Listed below are 9 point defects in crystals that contain nitrogen together with their maximum gap near the Fermi level and distance to the site's neighbours. All values were obtained from PBEsol calculations performed in the unnamed code.

| crystal | crystal structure | defect | max. gap near the Fermi level (eV) | mean distance to neighbours (Å) |
|---|---|---|---|---|
| AlN | wurtzite | 6.25% C | 3.422 | 1.9596 |
| ZnSiN2 | I-42d | Cu-doped, cell of 40 atoms | 2.443 | 2.0210 |
| Ge3N4 | I-43d | O-doped, cell of 28 atoms | 1.311 | 1.9314 |
| Y2C3N6 | C2/m | 16.7% As | 1.179 | 1.7880 |
| Sc2InN3 | P-3m1 | Cd-doped, cell of 48 atoms | 0.808 | 2.3721 |
| Ba3ZnN2O | P4/mmm | P-doped, cell of 28 atoms | 0.632 | 2.1072 |
| Ba2ZnAsN | P2_1/m | Al-doped, cell of 40 atoms | 0.556 | 1.8039 |
| Ge3Sn3N8 | C2 | 8.33% Al | 0.523 | 1.8737 |
| ScAlIn3N5 | R3m | O-doped, cell of 30 atoms | 0.207 | 2.1684 |

The distance to the site's neighbours does not follow the maximum gap near the Fermi level in any evident way within this set. Cd-doped Sc2InN3 shows the largest distance to the site's neighbours in the set, 2.3721 Å, while Y2C3N6 with 16.7% As shows the smallest, 1.7880 Å.